## Computed ionisation energy, band gap and electron affinity for a set of sheets that contain sulfur

I calculated the ionisation energy, band gap and electron affinity of 10 sheets that contain sulfur with HSE06@PBE, using GPAW, and the values are collected below. I used structures that had been relaxed beforehand with PBE.

```
crystal	ionisation energy (eV)	band gap (eV)	electron affinity (eV)
Ga2S3	7.09	1.25	5.85
Zr2SnS6	7.23	1.63	5.61
SiGeSn2Se2S6	6.74	1.20	5.54
Ge4TeSe2S	4.61	1.47	3.14
Pt2SnS6	7.06	2.83	4.23
Pb4SO3	5.06	2.59	2.47
HfSnS4	7.22	1.22	6.00
HfPtS4	6.58	1.63	4.95
Zr2Hf2Se3S5	6.48	1.69	4.79
SnPS3	6.25	2.27	3.97
```

The largest band gap I found is that of Pt2SnS6 (2.83 eV). The smallest band gap is that of SiGeSn2Se2S6 (1.20 eV). Most crystals with a larger electron affinity have a smaller band gap. Zr2Hf2Se3S5 and Ge4TeSe2S go against this. Zr2Hf2Se3S5 has the larger electron affinity of the two (4.79 eV against 3.14 eV), but its band gap of 1.69 eV is larger than the 1.47 eV of Ge4TeSe2S.